# Net spin moment per atom, degree of spin polarisation near the Fermi level and formation energy of crystals that contain oxygen

Calculated net spin moment per atom, degree of spin polarisation near the Fermi level and formation energy for 8 crystals that contain oxygen. Method: PBEsol. Code: SIESTA. Not computed: mean atomic mass. It is fixed by the formula.

```
crystal     structure  mean atomic mass (u)  net moment per atom (μB)  degree of spin polarisation (%)  formation energy (eV/atom)
SrCaFeBiO6      F-43m                  48.9                     0.292                               83                      −1.922
SrZrFe2O6      P4/mmm                  38.7                     0.465                               59                      −2.205
Ca2CoCl2O2     I4/mmm                  34.6                     0.313                               82                      −2.261
Sr2NbRuO6        I4/m                  46.5                     0.099                               71                      −2.739
Ca2TiCrO6      P4/mmm                  27.6                     0.200                              100                      −2.972
TiAlO3            R3c                  24.6                     0.199                              100                      −2.975
ScTiO3           R-3c                  28.2                     0.195                               77                      −3.327
YScTi2O6        P-3m1                  32.6                     0.093                               52                      −3.372
```

Crystals with a higher formation energy mostly have a larger net spin moment per atom too. Not without exceptions. Sr2NbRuO6 and TiAlO3 go against this. Formation energy: −2.739 eV/atom for Sr2NbRuO6, −2.975 eV/atom for TiAlO3. Net spin moment per atom: 0.099 μB for Sr2NbRuO6, 0.199 μB for TiAlO3. So Sr2NbRuO6 has the higher formation energy but the smaller net spin moment per atom. For net spin moment per atom, SrZrFe2O6 is at the top with 0.465 μB and YScTi2O6 at the bottom with 0.093 μB.

The calculations say nothing about whether each crystal can be made. Some of them exist only on paper.